The following table gives calculated band gap, bulk modulus and Poisson's ratio for 14 crystals that contain arsenic. The calculations used PBEsol as implemented in the unnamed code.

```
crystal        structure  band gap (eV)  bulk modulus (GPa)  Poisson's ratio
Ga3AsP2O12            C2           3.82                36.4             0.22
LiAsSe2             R-3m           0.80                48.3             0.23
MgSn2As2            R-3m           0.00                54.2             0.27
Al2InSb2As            Cm           0.54                54.5             0.28
Li5ZrAs2N         P4/mmm           0.00                66.1             0.21
AlGa2In3As2P4         Cm           0.68                70.4             0.28
Ga4SbAsP2             Cm           0.22                70.4             0.24
Ga4In2As3P3           P1           0.58                70.7             0.26
Al3Ga3As4P2           P1           1.34                75.8             0.26
AlGa2AsP2           Imm2           1.38                80.2             0.25
Ga7AsP6               Cm           1.39                82.6             0.24
YAs            rock salt           0.00                82.8             0.23
Y2TaAs3O            Immm           0.00               109.0             0.33
B6AsN5                Cm           0.30               295.7             0.16
```

Among the crystals listed, B6AsN5 has the highest bulk modulus, at 295.7 GPa, and Ga3AsP2O12 the lowest bulk modulus, at 36.4 GPa. No consistent trend connects the band gap with the bulk modulus in this table. PBEsol typically underestimates band gaps relative to measurement.